The table below lists the effective hole mass, density, transverse speed of sound and Grüneisen parameter of 7 crystals with the half-Heusler structure that contain germanium, calculated with PBEsol in VASP.

\begin{tabular}{lrrrr}
\hline
crystal & hole mass (mₑ) & density (g/cm³) & transverse speed of sound (km/s) & Grüneisen parameter at 300 K \\
\hline
HfPtGe & 0.3 & 13.058 & 2.3 & 1.6 \\
ScAuGe & 0.2 & 8.767 & 2.3 & 1.6 \\
ZrPtGe & 0.4 & 10.333 & 2.5 & 1.6 \\
TiPdGe & 0.8 & 7.399 & 2.7 & 1.6 \\
ZrPdGe & 0.5 & 7.937 & 2.7 & 1.6 \\
HfNiGe & 0.5 & 10.639 & 2.9 & 1.5 \\
ZrNiGe & 0.6 & 7.495 & 3.4 & 1.5 \\
\hline
\end{tabular}

In the series ZrNiGe 3.4 km/s, ZrPdGe 2.7 km/s, ZrPtGe 2.5 km/s, only one element changes, moving down its group, and the transverse speed of sound goes down at every step. Crystals with a higher transverse speed of sound mostly have a larger effective hole mass as well. HfNiGe and TiPdGe go against this: HfNiGe has a transverse speed of sound of 2.9 km/s and TiPdGe one of 2.7 km/s, but the effective hole mass is 0.5 mₑ for HfNiGe and 0.8 mₑ for TiPdGe, so that of HfNiGe is smaller.